**Table of net spin moments per atom for crystals of four elements**

The net spin moments per atom shown here for 8 crystals of four elements come from r2SCAN calculations run in VASP. All calculations start from structures relaxed with PBE+U. Unlike the other columns, the mean atomic mass comes directly from the formula.

```
crystal              net moment per atom (μB)  mean atomic mass (u)
RbNiSbO4 (R-3)                          0.000                    47
Na4NiCuF8 (I4/mcm)                      0.214                    26
Sr4Cr6WO16 (C2)                         0.000                    41
Ca4FeWO8 (Cmmm)                         0.000                    38
K2ZnCrF7 (Imma)                         0.273                    30
RbNa2Fe2F7 (I4/mmm)                     0.000                    31
Fe2SnBi3O8 (Ama2)                       0.028                    70
MnAl2O4F (P3_2)                         0.500                    24
```

Crystals with a higher mean atomic mass mostly have a smaller net spin moment per atom. Not every pair follows this. For Fe2SnBi3O8, the mean atomic mass is higher than for Ca4FeWO8 (70 u against 38 u), but the net spin moment per atom is larger (0.028 μB against 0.000 μB). The 4 crystals that contain fluorine have a mean net spin moment per atom of 0.247 μB, the others one of 0.007 μB.